Table entries give the extinction coefficient at 193 nm and reflectance at 589 nm for 13 crystals that contain aluminium. These values come from r2SCAN (shifted to the HSE06 gap) calculations carried out in VASP 6.6.1.

```
crystal,structure,extinction coefficient at 193 nm,reflectance at 589 nm (%)
AlAs,wurtzite,3.0,26.2
AlGa4In3P8,Pm,3.0,27.7
AlGa4In3As8,Pm,2.9,32.4
Al6As5N,P31m,2.7,26.4
Al4C3,R-3m,2.3,21.4
Al2AsN,Cm,2.2,23.8
ScAl2Ag3O6,C2/m,1.5,15.2
Al6AsN5,P31m,1.3,15.9
Sc2AlAg3O6,C2/m,1.3,15.2
LaScAl2O6,P-3m1,0.4,10.0
LaAlO3,R-3c,0.3,11.6
Al7InN8,P-3m1,0.2,14.6
AlN,wurtzite,0.1,11.3
```

Among the 5 entries that contain arsenic, the mean extinction coefficient at 193 nm is 2.4. Among the other entries, it is 1.1. Where the reflectance at 589 nm is higher, the extinction coefficient at 193 nm is mostly higher too. The tendency does not hold for Al7InN8 and LaScAl2O6. Of the two, Al7InN8 has the higher reflectance at 589 nm, at 14.6 % compared with 10.0 %. Its extinction coefficient at 193 nm, however, is lower: 0.2 compared with 0.4.